### Sheets that contain indium: electron affinity, ionisation energy and mean nearest-neighbour distance

Calculations with LDA in CP2K gave the electron affinity, ionisation energy and mean nearest-neighbour distance of the 9 sheets that contain indium listed here.

| crystal | form | electron affinity (eV) | ionisation energy (eV) | mean nearest-neighbour distance (Å) |
|---|---|---|---|---|
| In2Se3 | single layer | 5.921 | 6.24 | 2.6835 |
| InSe | turned 180°, Se over Se | 4.638 | 5.84 | 2.6249 |
| InSbTe2Se | single layer | 5.041 | 5.52 | 2.8686 |
| InS | single layer | 4.662 | 6.57 | 2.5003 |
| InTe | turned 180°, Te over Te | 4.106 | 5.34 | 2.7814 |
| In2PBr | single layer | 5.564 | 5.71 | 2.6330 |
| GaIn5Se6 | single layer | 5.061 | 5.87 | 2.5605 |
| In2Sb2Te3Se3 | single layer | 4.997 | 5.23 | 2.7842 |
| GaIn2S3 | single layer | 4.376 | 6.48 | 2.3711 |

- InS had the highest ionisation energy in the table (6.57 eV), and In2Sb2Te3Se3 had the lowest ionisation energy (5.23 eV).
- As a tendency, the mean nearest-neighbour distance was smaller for crystals with a higher ionisation energy.
- One exception was In2Se3: its ionisation energy was higher than that of InSe (6.24 eV against 5.84 eV), yet its mean nearest-neighbour distance was larger (2.6835 Å against 2.6249 Å).